### Cadmium vacancies in crystals that contain sulfur: defect formation energy, outward shift of the neighbours and maximum shift of a host atom

This table gathers calculated defect formation energy, outward shift of the neighbours and maximum shift of a host atom for 10 cadmium vacancies in crystals that contain sulfur. The calculations were done in VASP with PBEsol.

```
crystal      crystal structure                                               defect  defect formation energy (eV)  mean outward shift of neighbours (Å)  max. shift of a host atom (Å)
MgCdS2                    P3m1                         Cd vacancy, cell of 35 atoms                         4.356                                 -0.09                           0.13
Cd3Se2S                   P3m1           Cd vacancy (site 3 of 6), cell of 35 atoms                         3.893                                 -0.02                           0.13
ZnCdSeS                    R3m                         Cd vacancy, cell of 27 atoms                         3.627                                 -0.19                           0.22
Zn2Cd2SeS3                P3m1           Cd vacancy (site 2 of 2), cell of 31 atoms                         3.618                                 -0.16                           0.19
Cd2SeS                    P3m1           Cd vacancy (site 3 of 6), cell of 35 atoms                         3.445                                 -0.23                           0.26
Cd3SeS2                   Imm2  Cd vacancy (next to 2 S and 2 Se), cell of 29 atoms                         3.326                                 -0.47                           0.89
Cd6Se5S                   P3m1           Cd vacancy (site 2 of 6), cell of 35 atoms                         3.292                                 -0.24                           0.32
Be3Cd3SeS5                P3m1           Cd vacancy (site 2 of 3), cell of 35 atoms                         3.033                                 -0.22                           0.30
MnCd4S5                    R3m           Cd vacancy (site 4 of 4), cell of 29 atoms                         3.003                                 -0.12                           0.25
Zn2Cd4Se3S3               P3m1           Cd vacancy (site 3 of 4), cell of 35 atoms                         2.956                                 -0.29                           0.35
```

The maximum shift of a host atom and the outward shift of the neighbours mostly move in opposite directions here. The Cd vacancy in Be3Cd3SeS5 and the Cd vacancy in Cd2SeS go against this. Although the Cd vacancy in Be3Cd3SeS5 has the larger maximum shift of a host atom of the two, 0.30 Å against 0.26 Å, its outward shift of the neighbours is larger, -0.22 Å against -0.23 Å. Throughout, the defects carry no charge, and the atoms added or removed are exchanged with the pure elements.